**Young's modulus, density, transverse speed of sound and bulk modulus across a set of crystals that contain manganese**

Here we look at 13 crystals that contain manganese. For each one, the Young's modulus, density, transverse speed of sound and bulk modulus were computed with PET-OMat-S, using UPET, and the results are collected in the table.

\begin{tabular}{lrrrrr}
\hline
crystal & structure & Young's modulus (GPa) & density (g/cm³) & transverse speed of sound (km/s) & bulk modulus (GPa) \\
\hline
MnFeB & P4/nbm & 301 & 7.58 & 4.055 & 171 \\
MnFe2Ni5Pt4 & Pmm2 & 241 & 13.45 & 2.655 & 177 \\
MnFe14Co & Cmmm & 210 & 8.16 & 3.199 & 144 \\
Mn3Fe13 & P4/mmm & 210 & 8.22 & 3.172 & 150 \\
Mn3Fe5 & Cmm2 & 190 & 8.18 & 2.990 & 158 \\
Mn2P & I4/mcm & 182 & 7.07 & 3.204 & 124 \\
MnCo2 & Fmmm & 139 & 8.49 & 2.499 & 123 \\
ZrMnNi2 & Amm2 & 103 & 7.45 & 2.249 & 126 \\
Mn2CrSn & Heusler & 99 & 8.35 & 2.332 & 40 \\
Mn4SbAs3 & P-6m2 & 86 & 6.83 & 2.279 & 51 \\
MnPtGe & P6\_3/mmc & 84 & 11.61 & 1.626 & 108 \\
Eu2MnCrSb4 & Imm2 & 60 & 7.08 & 1.990 & 23 \\
MnCd3Te4 & P-43m & 32 & 5.35 & 1.485 & 37 \\
\hline
\end{tabular}

In this table, transverse speed of sound and Young's modulus tend to move in the same direction, with a higher transverse speed of sound in most cases pairing with a higher Young's modulus. Mn2P and MnFe2Ni5Pt4 run against this tendency. Mn2P has the higher transverse speed of sound of the two (3.204 km/s and 2.655 km/s), while its Young's modulus is lower (182 GPa and 241 GPa). A mean transverse speed of sound of 3.214 km/s for the 5 crystals that contain iron stands against 2.208 km/s for all the others. The highest transverse speed of sound belongs to MnFeB (4.055 km/s), the lowest to MnCd3Te4 (1.485 km/s).